We start with 17 crystals that contain oxygen. Their density and effective electron mass were calculated with PBE in ABINIT, and the table shows the results. Do not mistake the mean atomic mass for a computed property, because it comes straight from the formula of each crystal.

| crystal | mean atomic mass (u) | density (g/cm³) | electron mass (mₑ) |
|---|---|---|---|
| BaSrH3NO6 (P-6) | 28.2 | 3.7 | 3.1 |
| TiTaAlO6 (P4_2nm) | 39.1 | 6.1 | 1.4 |
| LaScO3 (P3m1) | 46.4 | 5.4 | 1.0 |
| Y2O3 (P-3m1) | 45.2 | 5.5 | 0.8 |
| BeO (wurtzite) | 12.5 | 3.0 | 0.6 |
| Li2TaNbO6 (P4mm) | 38.4 | 5.0 | 0.5 |
| LuYO3 (R3c) | 62.4 | 7.2 | 0.4 |
| Ca4SnPbO8 (P2/m) | 43.9 | 5.3 | 0.4 |
| MgSiO3 (R3c) | 20.1 | 3.9 | 0.4 |
| Ba2TiSnO6 (P4/mmm) | 53.7 | 6.5 | 0.4 |
| Al2O3 (C2/m) | 20.4 | 3.5 | 0.4 |
| LuAl2GaO6 (R3) | 39.5 | 6.4 | 0.4 |
| MgZnSiGeO6 (R3) | 28.6 | 4.9 | 0.3 |
| HfPbO3 (cubic perovskite) | 86.7 | 10.0 | 0.3 |
| PbZrO3 (cubic perovskite) | 69.3 | 7.8 | 0.3 |
| Na3IO (Pm-3m) | 42.4 | 3.3 | 0.3 |
| SiGeSn2O8 (Imm2) | 38.8 | 6.0 | 0.2 |

HfPbO3 stands out with the highest density in the table (10.0 g/cm³), while the lowest density belongs to BeO (3.0 g/cm³). A higher density and a higher mean atomic mass tend to go together in these crystals, even if not every crystal fits the pattern. Not every pair follows this pattern. Compare Li2TaNbO6 and Na3IO: Li2TaNbO6 has the higher density, 5.0 g/cm³ to 3.3 g/cm³, and still its mean atomic mass, 38.4 u, is lower than the 42.4 u of Na3IO. The lower density of Na3IO compared with Li2TaNbO6 comes from the larger space its atoms occupy, 21.27 Å³ per atom against 12.74 Å³. This is enough to overcome the heavier atoms of Na3IO, because density is simply mass per atom divided by volume per atom. Comparing LuAl2GaO6 with LaScO3 gives another counterexample. The density of LuAl2GaO6, at 6.4 g/cm³, is higher than the 5.4 g/cm³ of LaScO3, whereas its mean atomic mass, at 39.5 u, is lower than the 46.4 u found for LaScO3. Although the atoms of LaScO3 are heavier than those of LuAl2GaO6, LaScO3 is the less dense crystal. This is because each atom occupies more space, 14.15 Å³ compared with 10.23 Å³. Density depends only on mass and volume per atom, so the larger volume more than makes up for the heavier atoms.